Density of states near the Fermi level and defect formation energy: results for point defects in crystals that contain tin

This table holds density of states near the Fermi level and defect formation energy for 19 point defects in crystals that contain tin. The calculations used rev-vdW-DF2 as implemented in VASP.

```
crystal     crystal structure                                                defect  DOS within 0.4 eV of the Fermi level (states/eV per atom)  defect formation energy (eV)
Pt2SnSe6                P-3m1                      O interstitial, cell of 37 atoms                                                      0.212                        -0.550
PtSnTe4                  P2/m                   Pt-on-Sn antisite, cell of 24 atoms                                                      0.411                        -0.543
CdSnTeSe                  R3m                   Te-on-Se antisite, cell of 28 atoms                                                      0.190                         0.106
Ge3Sn                    P3m1     Sn-on-Ge antisite (site 5 of 6), cell of 32 atoms                                                      0.185                         0.153
NbSnS4                   P3m1                     Sn interstitial, cell of 25 atoms                                                      0.317                         0.341
ReMoSn2S8                Pmm2                      S interstitial, cell of 25 atoms                                                      0.333                         0.689
SnTe2               CdI2 type                   Sn-on-Te antisite, cell of 27 atoms                                                      0.615                         0.712
TiSnTe2Se2                 Pm  Se vacancy (next to 2 Sn and 1 Ti), cell of 23 atoms                                                      0.523                         1.133
Sn2TeSe2S                  Pm                           S vacancy, cell of 23 atoms                                                      0.348                         1.239
ZnSnPbSe3                P3m1  Se vacancy (next to 3 Pb and 3 Sn), cell of 23 atoms                                                      0.195                         1.779
ZrTaSnSe6                P3m1                     Se interstitial, cell of 37 atoms                                                      0.306                         1.992
CdSn5O6                  P4mm            Sn vacancy (site 3 of 5), cell of 23 atoms                                                      0.238                         2.102
GeSn              zinc blende                     Sn interstitial, cell of 33 atoms                                                      0.234                         2.590
NbW2SnS8                P-6m2      Sn-on-S antisite (site 1 of 4), cell of 36 atoms                                                      0.366                         2.890
TaPtSnS6                 P3m1                          Sn vacancy, cell of 35 atoms                                                      0.223                         3.037
PtSnSe3S                 P3m1                          Pt vacancy, cell of 23 atoms                                                      0.274                         3.275
WSnSe2S2                 P3m1            Se vacancy (next to 3 W), cell of 23 atoms                                                      0.387                         3.724
SnO                    P4/nmm                           O vacancy, cell of 31 atoms                                                      0.067                         4.100
Mo3SnS8                 P-6m2            Mo vacancy (site 1 of 2), cell of 35 atoms                                                      0.166                         5.833
```

- Sorted by defect formation energy, the crystals show no clear pattern in density of states near the Fermi level.
- Across the table, the density of states near the Fermi level ranges from 0.067 states/eV per atom for the O vacancy in SnO to 0.615 states/eV per atom for the Sn-on-Te antisite in SnTe2.
- The mean density of states near the Fermi level is 0.417 states/eV per atom for the 5 crystals that contain tellurium and 0.250 states/eV per atom for the rest.